## Calculated gap between filled and empty levels and defect formation energy for zirconium interstitials

For 6 zirconium interstitials, the gap between filled and empty levels and defect formation energy were calculated with PBE, using Quantum ESPRESSO. The results are collected in the table that follows.

```
crystal    crystal structure                             defect  gap between filled and empty levels (eV)  defect formation energy (eV)
Zr2HfTiO8                I-4  Zr interstitial, cell of 25 atoms                                      0.21                           2.3
Ca2ZrHfS6                 R3  Zr interstitial, cell of 31 atoms                                      0.06                          -1.0
ZrHfO4                 P-4m2  Zr interstitial, cell of 25 atoms                                      0.93                           3.8
ZrO2                    Pbcn  Zr interstitial, cell of 25 atoms                                      0.02                           3.6
ZrHf3O8                 Pmm2  Zr interstitial, cell of 25 atoms                                      1.04                           3.8
ZrPtSi                  Pnma  Zr interstitial, cell of 25 atoms                                      0.00                           7.8
```

In this table, the gap between filled and empty levels and the defect formation energy show no clear relation to each other. Of all the entries, the Zr interstitial in ZrPtSi shows the highest defect formation energy and the Zr interstitial in Ca2ZrHfS6 the lowest: 7.8 eV against -1.0 eV. The defect energies apply to neutral defects, with atoms exchanged with the pure elements.